## Maximum zone-centre phonon frequency without LO shift, band gap and Poisson's ratio across crystals of space group Cm

Using VASP with PBEsol, we calculated the maximum zone-centre phonon frequency without LO shift, band gap and Poisson's ratio of 13 crystals of space group Cm. The table summarises these values.

```
crystal,"max. phonon at Γ, no LO shift (cm⁻¹)",band gap (eV),Poisson's ratio
Cs2IBrO6,784,3.08,0.246
CaMg2CdO4,548,1.78,0.371
Al2GaSbP2,434,0.70,0.266
Al4SbAs2P,407,0.78,0.272
TaNb3As2P2,400,0.00,0.269
AlGaInAs3,347,0.52,0.270
Al2InSb2As,337,0.53,0.280
AlIn2BiAs2,336,0.00,0.299
Na2MgSnSe3S,323,0.95,0.413
In3SbAsP,303,0.00,0.293
TaNbAs4,290,0.00,0.215
Cd4TeSeS2,267,0.38,0.368
HfPt2TeSe5,248,0.00,0.256
```

If we compare the band gap with the Poisson's ratio, no consistent pattern appears for these crystals. If we separate out the 3 crystals that contain selenium, their Poisson's ratio averages 0.346. For the rest, the average is 0.278.